**Shear modulus and Poisson's ratio in crystals that contain lead**

This table covers 11 crystals that contain lead. Its columns give the shear modulus and Poisson's ratio. The numbers come from PBEsol calculations run in the unnamed code.

| crystal | structure | shear modulus (GPa) | Poisson's ratio |
|---|---|---|---|
| Pb7Te2S5 | C2/m | 29 | 0.267 |
| Sn3PbSe4 | Pm-3m | 30 | 0.274 |
| PbSnS2 | P4/mmm | 32 | 0.276 |
| SnPb5Se2S4 | Cmmm | 31 | 0.276 |
| K4PbP2 | R-3m | 8 | 0.276 |
| Sn3PbSe2S2 | P4/mmm | 31 | 0.278 |
| Ge3Pb | P-4m2 | 26 | 0.280 |
| In3Ru2Pb | Fmmm | 55 | 0.284 |
| Cs3RbPb4Br12 | Pm | 7 | 0.297 |
| TiRuPb2O6 | P4/mmm | 80 | 0.322 |
| Hg3PbS4 | P-43m | 7 | 0.436 |

Which crystal has the highest Poisson's ratio? The answer is Hg3PbS4, with 0.436. The lowest Poisson's ratio is found for Pb7Te2S5, with 0.267. Sorting the crystals by Poisson's ratio does not sort them by shear modulus. No clear link between the two appears here.